For 6 crystals of space group Pmm2 that contain germanium, the band gaps were calculated with HSE06 using the unnamed code, and the results are given in the table. The calculations were carried out on structures that had already been relaxed with PBE. The column of mean atomic masses is given by the formula of each crystal rather than by the calculations.

```
crystal,mean atomic mass (u),band gap (eV)
Si2GeSn,62,0.46
Si7Ge,34,1.11
Zn2Cd2GePbO8,55,1.50
Zr2HfGeO8,47,2.28
ZrTiGe2O6,38,2.65
Si3GeO8,24,5.57
```

The largest band gap in the table is found for Si3GeO8 (5.57 eV), and the smallest band gap for Si2GeSn (0.46 eV). An inverse relation between band gap and mean atomic mass is seen: the crystals with a larger band gap mostly show a lower mean atomic mass. The tendency does not hold for Zr2HfGeO8 and Si7Ge. With a band gap of 2.28 eV, Zr2HfGeO8 exceeds Si7Ge (1.11 eV), but its mean atomic mass, 47 u, is higher than that of Si7Ge, 34 u.